This entry records band gaps of 10 crystals that contain hydrogen. The values were calculated with LDA, using VASP 6.6.1. The mean atomic mass needed no calculation beyond the formula.

\begin{tabular}{lrrr}
\hline
crystal & structure & mean atomic mass (u) & band gap (eV) \\
\hline
BH8C2N & P-1 & 4.74 & 4.9 \\
BH3 & P2\_1/c & 3.46 & 4.5 \\
HC2Cl5 & Pnma & 25.29 & 4.3 \\
H4IN & P4/nmm & 24.16 & 3.4 \\
NaH & R-3m & 12.00 & 3.1 \\
RbCaH3 & P4/mmm & 25.71 & 2.7 \\
CsH & R-3m & 66.96 & 1.6 \\
RbCaH3 & R-3m & 25.71 & 0.0 \\
InH & CsCl type & 57.91 & 0.0 \\
TiH2 & I4/mmm & 16.63 & 0.0 \\
\hline
\end{tabular}

On the whole, a larger band gap went with a lower mean atomic mass in this table. RbCaH3 (P4/mmm) and TiH2 did not fit the tendency. RbCaH3 (P4/mmm) had the larger band gap, 2.7 eV against 0.0 eV, and still the higher mean atomic mass, 25.71 u against 16.63 u.